# Crystals of space group P4/mmm: maximum atomic spin moment, degree of spin polarisation near the Fermi level and Fermi velocity

The maximum atomic spin moment, degree of spin polarisation near the Fermi level and Fermi velocity listed here for 8 crystals of space group P4/mmm are calculated values. We obtained them with PBEsol in FLEUR. The atomic positions and cell shapes were taken from a prior relaxation with PBE. The column with the mean atomic mass was not calculated. It is simply worked out from the chemical formula.

| crystal | max. spin moment of an atom (μB) | mean atomic mass (u) | degree of spin polarisation (%) | mean Fermi velocity (×10⁵ m/s) |
|---|---|---|---|---|
| NiPt2Ru | 0.313 | 137.5 | 20 | 2.54 |
| FePt | 2.964 | 125.5 | 41 | 4.98 |
| MnFePt2 | 3.678 | 125.2 | 33 | 4.34 |
| FeAg | 2.901 | 81.9 | 71 | 3.67 |
| Fe2CoRu | 2.782 | 67.9 | 2 | 2.35 |
| MnZn2Cu | 2.834 | 62.3 | 34 | 5.23 |
| CdCoO2 | 2.617 | 50.8 | 99 | 1.02 |
| CaFeO2 | 2.779 | 32.0 | 62 | 3.62 |

As a rule, the Fermi velocity is higher where the maximum atomic spin moment is larger. This is a tendency, not a strict law. MnFePt2 and MnZn2Cu go against this tendency. MnFePt2 has the larger maximum atomic spin moment of the two (3.678 μB against 2.834 μB), yet its Fermi velocity (4.34 ×10⁵ m/s) is lower than that of MnZn2Cu (5.23 ×10⁵ m/s). The highest Fermi velocity here is that of MnZn2Cu, 5.23 ×10⁵ m/s, and the lowest is that of CdCoO2, 1.02 ×10⁵ m/s.